Point defects in crystals that contain platinum: distance to the site's neighbours and change in volume per atom

The values in this table are distance to the site's neighbours and change in volume per atom for 15 point defects in crystals that contain platinum, calculated in MACE 0.3.16 at the MACE-MPA-0 level.

| crystal | crystal structure | defect | mean distance to neighbours (Å) | change in volume (%) |
|---|---|---|---|---|
| Pt3Sn4 | R-3m | 25% Pb | 2.97 | 3.159 |
| InPt3 | Cu3Au type | Ga-doped, cell of 32 atoms | 2.82 | −0.991 |
| Pt | fcc | Ru-doped, cell of 27 atoms | 2.78 | −0.600 |
| AlCuPt2 | P4/mmm | 25% Ag | 2.77 | 2.481 |
| PtIr3 | Cmmm | Au-doped, cell of 32 atoms | 2.76 | 0.310 |
| Ni4Pt4Si5Ge3 | Pm | 12.5% Ga | 2.72 | 0.631 |
| Pt8Si5Ge3 | Pm | Ga-doped, cell of 32 atoms | 2.71 | −0.222 |
| CuPtAsS2 | Cmc2_1 | Sb-doped, cell of 30 atoms | 2.70 | 3.078 |
| Fe3Ni4Pd2Pt3 | Pmm2 | 12.5% Mn | 2.69 | 0.866 |
| Al3CuPt | P3m1 | Ni-doped, cell of 30 atoms | 2.63 | −0.414 |
| Co2NiPt | P3m1 | 11.1% Fe | 2.63 | −1.144 |
| NiPdPt2Si4 | Pm | Cu-doped, cell of 32 atoms | 2.61 | 0.507 |
| NiPtIr2Si4 | Pm | 25% Ga | 2.60 | 2.400 |
| Cs2PtCl6 | Fm-3m | Te-doped, cell of 36 atoms | 2.59 | 1.094 |
| Ni3PtSi4 | P4mm | 16.7% Co | 2.51 | −0.221 |

Of all the entries, Pt3Sn4 with 25% Pb comes out with the largest distance to the site's neighbours (2.97 Å) and Ni3PtSi4 with 16.7% Co with the smallest (2.51 Å). I could not see any consistent connection between the distances to the site's neighbours and the changes in volume per atom in this set. Compare Sb-doped CuPtAsS2 with Fe3Ni4Pd2Pt3 with 12.5% Mn: the distance to the site's neighbours is 2.70 Å versus 2.69 Å, nearly equal, but the change in volume per atom is 3.078 % versus 0.866 %. The mean distance to the site's neighbours is 2.63 Å for the 6 crystals that contain nickel and 2.75 Å for all the others.